Calculated substitution energy, change in volume per atom and distance to the site's neighbours of point defects in crystals that contain zirconium

Each row holds one of 12 point defects in crystals that contain zirconium, together with its substitution energy, change in volume per atom and distance to the site's neighbours. The values come from PET-OMat-S+D3(BJ) calculations run in UPET 0.3.1.

| crystal | crystal structure | defect | substitution energy (eV) | change in volume (%) | mean distance to neighbours (Å) |
|---|---|---|---|---|---|
| ZrGeTe | P4/nmm | Se-doped, cell of 24 atoms | -0.55 | -1.2 | 3.1635 |
| ZrTiSn2O6 | R3m | Hf-doped, cell of 40 atoms | -0.38 | -0.4 | 1.9971 |
| Zr2SiGeO8 | I-4 | Hf-doped, cell of 48 atoms | -0.32 | -0.2 | 2.2005 |
| ZrO2 | P4_2/nmc | Hf-doped, cell of 24 atoms | -0.28 | -0.3 | 2.0600 |
| Sr2ZrHfO6 | I4/m | La-doped, cell of 30 atoms | -0.08 | -0.1 | 2.6721 |
| ZrHf3Se3S5 | Cm | Sc-doped, cell of 24 atoms | 0.30 | -0.3 | 2.6052 |
| Zr2TeSO2 | P2_1 | N-doped, cell of 24 atoms | 1.83 | 0.9 | 1.9990 |
| ZrHf3O8 | I-42m | Ta-doped, cell of 48 atoms | 2.43 | -0.5 | 1.9349 |
| ZrHf2Se6 | C2/m | Bi-doped, cell of 54 atoms | 2.77 | 0.4 | 3.0192 |
| ZrHfS4 | P-3m1 | As-doped, +1.5% biaxial strain in the (0001) plane, cell of 24 atoms | 2.96 | 0.1 | 2.6856 |
| ZrSe2 | CdI2 type | Sn-doped, cell of 27 atoms | 3.44 | 0.9 | 2.7401 |
| ZrTiO4 | I-4m2 | In-doped, cell of 30 atoms | 5.84 | 3.1 | 2.1485 |

As a tendency, substitution energy and change in volume per atom rise together. Entries with a higher substitution energy generally show a larger change in volume per atom. For Ta-doped ZrHf3O8 and Hf-doped Zr2SiGeO8 the tendency is reversed: substitution energy 2.43 eV against -0.32 eV, change in volume per atom -0.5 % against -0.2 %, so Ta-doped ZrHf3O8 has the higher substitution energy but the smaller change in volume per atom. Of all entries, In-doped ZrTiO4 has the largest change in volume per atom (3.1 %) and Se-doped ZrGeTe the smallest (-1.2 %).

Defect energies refer to atoms exchanged with the pure elements, and every defect is neutral.